### Films with (100) faces that contain silicon: density of states near the Fermi level and work function

For 9 films with (100) faces that contain silicon, I ran LDA calculations in VASP and collected the density of states near the Fermi level and work function in the table below. These runs start from structures that had already been relaxed with PBE.

| crystal | crystal structure | film | DOS within 0.2 eV of the Fermi level (states/eV per atom) | work function (eV) |
|---|---|---|---|---|
| Pd2SiGe(100) | Pmn2_1 | 7.0 Å | 0.4 | 4.84 |
| CaCu2Si2(100) | I4/mmm | 6.1 Å | 0.4 | 4.34 |
| CoNiSiGe(100) | P2_1 | 13.7 Å | 0.5 | 4.86 |
| TiPtSi2(100) | Pmn2_1 | 7.1 Å | 0.6 | 4.07 |
| TiSi2(100) | Fddd | 4.8 Å | 0.7 | 4.15 |
| NiSi(100) | Pnma | 5.2 Å | 0.7 | 5.12 |
| Pt2W5Si5Ge3(100) | – | 8 Å, Pt at the surface | 0.7 | 5.14 |
| TiMoSi2(100) | Pmn2_1 | 7.9 Å | 0.8 | 4.56 |
| ZrVSi(100) | P4/nmm | 9.2 Å | 0.9 | 4.13 |

The work function ranges from 4.07 eV for TiPtSi2(100) up to 5.14 eV for Pt2W5Si5Ge3(100). In this table the density of states near the Fermi level and the work function show no clear relation. The mean work function is 4.95 eV among the 3 crystals that contain germanium and 4.39 eV among the others.